This table collects calculated volume per atom and density of states near the Fermi level for 9 crystals that contain phosphorus, obtained with LDA in CP2K 2026.2. The mean atomic mass was not calculated with the method above. It follows from the chemical formula.

| crystal | structure | mean atomic mass (u) | volume per atom (Å³) | DOS within 0.2 eV of the Fermi level (states/eV per atom) |
|---|---|---|---|---|
| Ga3AsPN | P3m1 | 54.85 | 17.554 | 0.1 |
| AlP | P6_3/mmc | 28.98 | 19.037 | 0.2 |
| Sn3P2 | Pn-3m | 83.62 | 26.890 | 0.3 |
| Mg4P2Se | P4/mmm | 34.02 | 21.171 | 0.4 |
| Cr2PIBr2 | Pmm2 | 70.28 | 23.163 | 0.3 |
| In3Sb2P | I4/mmm | 103.16 | 24.743 | 0.6 |
| In2PTe | Imma | 97.05 | 25.510 | 0.2 |
| Al4As2PN | Pmm2 | 37.84 | 19.948 | 0.2 |
| V2SiP2S2 | P-6m2 | 36.58 | 15.579 | 0.4 |

Sn3P2 has the largest volume per atom in the table, 26.890 Å³, and V2SiP2S2 has the smallest, 15.579 Å³. As a tendency, the mean atomic mass increases with the volume per atom, so crystals with a larger volume per atom mostly show a higher mean atomic mass. The tendency does not hold for Mg4P2Se and Ga3AsPN. Although the volume per atom of Mg4P2Se is larger (21.171 Å³ against 17.554 Å³), its mean atomic mass is lower (34.02 u against 54.85 u).